## Summary of band gaps in crystals of four elements

For 11 crystals of four elements, band gaps were calculated with RPBE in PySCF and are tabulated below. The geometries come from an earlier PBE relaxation. The mean atomic mass is not a calculated result but follows from the formula. Calculations of this kind do not show whether all of these crystals can be made, and some exist only on paper.

```
crystal     structure  band gap (eV)  mean atomic mass (u)
Cs2SnI4Br2       Imm2           0.49                   117
EuCd2SbAs       P-3m1           0.00                   115
EuCd2SbAs        P3m1           0.00                   115
CsGeI2Br           C2           1.56                   108
ScTaPb2O6       Fm-3m           2.60                    74
Sr2PtTeO6        I4/m           0.23                    59
BaTi2PbO6        P4mm           1.57                    54
Ba2ZrTiO6       Fm-3m           2.27                    51
BaCaZr2O6        Amm2           3.37                    46
BaCaTi2O6        P4mm           1.62                    37
Ca2ZrTiO6       Fm-3m           2.47                    32
```

Averaged over the 3 crystals that contain zirconium, the band gap is 2.70 eV. For the rest it is 1.01 eV. Crystals whose mean atomic mass is higher tend to have a smaller band gap.

This does not hold for ScTaPb2O6 and BaCaTi2O6. Although ScTaPb2O6 has the higher mean atomic mass (74 u against 37 u), its band gap of 2.60 eV is larger than the 1.62 eV of BaCaTi2O6. Compared with Sr2PtTeO6, CsGeI2Br too has a higher mean atomic mass (108 u to 59 u) and yet a larger band gap (1.56 eV to 0.23 eV).